The table lists change in volume per atom, distance to the site's neighbours and density of states near the Fermi level for 14 point defects in crystals that contain tin, calculated with PBE in Quantum ESPRESSO.

```
crystal    crystal structure                      defect  change in volume (%)  mean distance to neighbours (Å)  DOS within 0.4 eV of the Fermi level (states/eV per atom)
La3Sn             Cu3Au type  Cd-doped, cell of 32 atoms                  0.15                            3.610                                                       1.20
Sn                  I4_1/amd                    12.5% Al                 −4.54                            2.961                                                       0.50
ScSn2               I4_1/amd                    12.5% Hf                 −0.27                            3.260                                                       0.45
AuPdSn2                P-3m1  Ge-doped, cell of 36 atoms                  1.39                            2.864                                                       0.41
Zr2SnC              P6_3/mmc                      25% Ge                 −2.02                            3.142                                                       0.38
Hf2SnC              P6_3/mmc                      25% Zr                  0.77                            2.321                                                       0.37
In7Au4Sn               P-43m  Hg-doped, cell of 24 atoms                  0.12                            2.953                                                       0.35
Ge4Sn                  I-4m2                    12.5% Sb                  7.15                            2.802                                                       0.29
WSn3S8                  R-3m                    16.7% In                  0.88                            2.698                                                       0.27
CuAg11Sn4               Pmm2                      25% Ge                 −1.94                            2.948                                                       0.25
SiGeSn2                  R3m  Sb-doped, cell of 28 atoms                  0.34                            2.776                                                       0.22
SiSn2Pb                 Pmm2                    6.25% In                 −0.23                            2.868                                                       0.21
Ge2SnPb                P-4m2                     6.25% P                 −0.13                            2.717                                                       0.15
Si3Sn                     Cm                    16.7% Al                 −1.90                            2.503                                                       0.13
```

No crystal in the table exceeds Cd-doped La3Sn in density of states near the Fermi level (1.20 states/eV per atom), and none falls below Si3Sn with 16.7% Al (0.13 states/eV per atom). On the whole, the density of states near the Fermi level is higher for crystals whose distance to the site's neighbours is larger. The tendency fails for SiSn2Pb with 6.25% In compared with Hf2SnC with 25% Zr. Its distance to the site's neighbours is larger (2.868 Å against 2.321 Å), but its density of states near the Fermi level is lower (0.21 states/eV per atom against 0.37 states/eV per atom).